**Table of work function and density of states near the Fermi level for sheets that contain tellurium**

The table lists the work function and density of states near the Fermi level of 6 sheets that contain tellurium, calculated with optB88-vdW in VASP. Before these calculations, the structures were relaxed with PBE+D3(BJ).

| crystal | form | work function (eV) | DOS within 0.2 eV of the Fermi level (states/eV per atom) |
|---|---|---|---|
| Ge2P2Te | 2 layers | 5.3 | 0.410 |
| VPtTe2Se2 | 2 layers | 4.8 | 0.521 |
| WMoTe4 | 4 layers | 4.7 | 0.262 |
| WMoTe2S2 | single layer | 5.0 | 0.346 |
| HfTeSe | parallel, Te over Se | 5.1 | 0.209 |
| ZrTe2 | 3 layers | 5.1 | 0.319 |

The table shows no clear relation between density of states near the Fermi level and work function. With 0.521 states/eV per atom, VPtTe2Se2 has the highest density of states near the Fermi level of all, while the density of states near the Fermi level of HfTeSe, 0.209 states/eV per atom, is the lowest in the table.